### Distance to the site's neighbours and maximum atomic spin moment in a set of point defects in crystals that contain bromine

This table covers distance to the site's neighbours and maximum atomic spin moment for 18 point defects in crystals that contain bromine. The numbers come from calculations. They were run in VASP with PBE+D3(BJ).

\begin{tabular}{lrrrr}
\hline
crystal & crystal structure & defect & mean distance to neighbours (Å) & max. spin moment of an atom (μB) \\
\hline
TiBr4 & C2/c & 6.25\% S & 2.19 & 0.372 \\
NbSeSBr2 & C2/m & As-doped, cell of 30 atoms & 2.35 & 0.316 \\
CdHgBr4 & P-4m2 & S-doped, +0.75\% biaxial strain in the (001) plane, cell of 24 atoms & 2.45 & 0.450 \\
CdHgI2Br2 & P-4m2 & S-doped, cell of 24 atoms & 2.49 & 0.440 \\
PdBr2 & C2/c & 4.17\% Te & 2.52 & 0.310 \\
BeBr2 & Ibam & Ag-doped, cell of 30 atoms & 2.61 & 0.250 \\
ZrBr3 & P6\_3/mcm & Ti-doped, cell of 24 atoms & 2.62 & 0.619 \\
NiBr2 & R-3m & 25\% In & 2.68 & 1.253 \\
HgIBr & P-4m2 & 12.5\% Te & 2.71 & 0.363 \\
LaBr2 & P6\_3/mmc & Ti-doped, cell of 24 atoms & 2.75 & 1.401 \\
MgCdI2Br2 & Pmm2 & 25\% Te & 2.77 & 0.429 \\
SnPb2I4Br2 & P3m1 & S-doped, cell of 36 atoms & 2.78 & 0.218 \\
Bi4I3Br & Cm & Si-doped, cell of 24 atoms & 2.85 & 0.163 \\
AuBr & P4\_2/ncm & 6.25\% Cd, +1.2\% biaxial strain in the (001) plane & 2.88 & 0.195 \\
MgBr2 & CdI2 type & Te-doped, −0.5\% biaxial strain in the (0001) plane, cell of 27 atoms & 2.89 & 0.381 \\
TiBr3 & P6\_3/mcm & Sn-doped, cell of 24 atoms & 2.90 & 0.081 \\
LaIBr & P-6m2 & Ti-doped, cell of 24 atoms & 2.97 & 1.420 \\
BiBr3 & P-31m & 16.7\% Te & 3.02 & 0.414 \\
\hline
\end{tabular}

Compare the distance to the site's neighbours with the maximum atomic spin moment. No clear pattern appears. BiBr3 with 16.7% Te has the largest distance to the site's neighbours in the table, at 3.02 Å. TiBr4 with 6.25% S has the smallest, at 2.19 Å. NiBr2 with 25% In and HgIBr with 12.5% Te have nearly the same distance to the site's neighbours: 2.68 Å and 2.71 Å. Their maximum atomic spin moment differs clearly: 1.253 μB and 0.363 μB.